Results: minimum direct gaps of crystals that contain sulfur

In the table, 15 crystals that contain sulfur are listed together with their minimum direct gaps, obtained from G0W0@PBE calculations performed in ABINIT 10.8.3. These calculations start from structures relaxed with a different method, PBE+D3(BJ). Mean atomic masses were derived from the formulas and are not outputs of the calculations.

\begin{tabular}{lrrr}
\hline
crystal & structure & mean atomic mass (u) & minimum direct gap (eV) \\
\hline
HfPtSe2S2 & P2/m & 99 & 1.3 \\
PtSnS4 & P2/m & 74 & 1.8 \\
HfSnS4 & P-3m1 & 71 & 2.5 \\
PtSnSeS3 & P3m1 & 81 & 2.0 \\
PtSnS4 & P-3m1 & 74 & 2.0 \\
Hf2Se3S & P3m1 & 104 & 2.1 \\
SnS2 & P4\_2/nmc & 61 & 1.8 \\
SeS2 & C2 & 48 & 2.4 \\
SnS2 & P6\_3mc & 61 & 2.2 \\
HfS2 & P6\_3mc & 81 & 2.9 \\
InPTe2S2 & C2 & 78 & 0.9 \\
GeS2 & CdI2 type & 46 & 1.9 \\
AlPTe2S2 & C2 & 63 & 1.4 \\
TiSnS4 & P-3m1 & 49 & 1.6 \\
HfSnSe2S2 & P3m1 & 87 & 2.0 \\
\hline
\end{tabular}

The minimum direct gaps range from 0.9 eV for InPTe2S2 to 2.9 eV for HfS2. No clear relation between mean atomic mass and minimum direct gap is apparent in this table.